Calculated lattice parameter a and effective electron mass of crystals of space group P3m1 that contain sulfur

I calculated the lattice parameter a and effective electron mass of 10 crystals of space group P3m1 that contain sulfur with optB88-vdW, using SIESTA 5.4.2, and put the results in the table below.

```json
[
  {"crystal": "HgPbS2", "a (Å)": 4.2878, "electron mass (mₑ)": 0.237},
  {"crystal": "Mg2Cd2TeS3", "a (Å)": 4.2393, "electron mass (mₑ)": 0.146},
  {"crystal": "Zn6Te2Se3S", "a (Å)": 4.1136, "electron mass (mₑ)": 0.084},
  {"crystal": "Zn2Cd3HgS6", "a (Å)": 4.0774, "electron mass (mₑ)": 0.107},
  {"crystal": "ZnHgS2", "a (Å)": 4.0022, "electron mass (mₑ)": 0.073},
  {"crystal": "Ga2In2Se3S", "a (Å)": 3.9361, "electron mass (mₑ)": 0.072},
  {"crystal": "Zn3SeS2", "a (Å)": 3.9314, "electron mass (mₑ)": 0.141},
  {"crystal": "Ga3InSe2S2", "a (Å)": 3.8233, "electron mass (mₑ)": 0.111},
  {"crystal": "Ga3InSeS3", "a (Å)": 3.7737, "electron mass (mₑ)": 0.136},
  {"crystal": "ZnBeS2", "a (Å)": 3.6402, "electron mass (mₑ)": 0.615}
]
```

In this set, the effective electron mass and the lattice parameter a don't seem to be connected in any obvious way. Taking only the 3 crystals that contain mercury, the average lattice parameter a is 4.1225 Å. The remaining crystals average 3.9225 Å. Of all the entries, HgPbS2 comes out with the largest lattice parameter a (4.2878 Å), while the smallest lattice parameter a belongs to ZnBeS2 (3.6402 Å).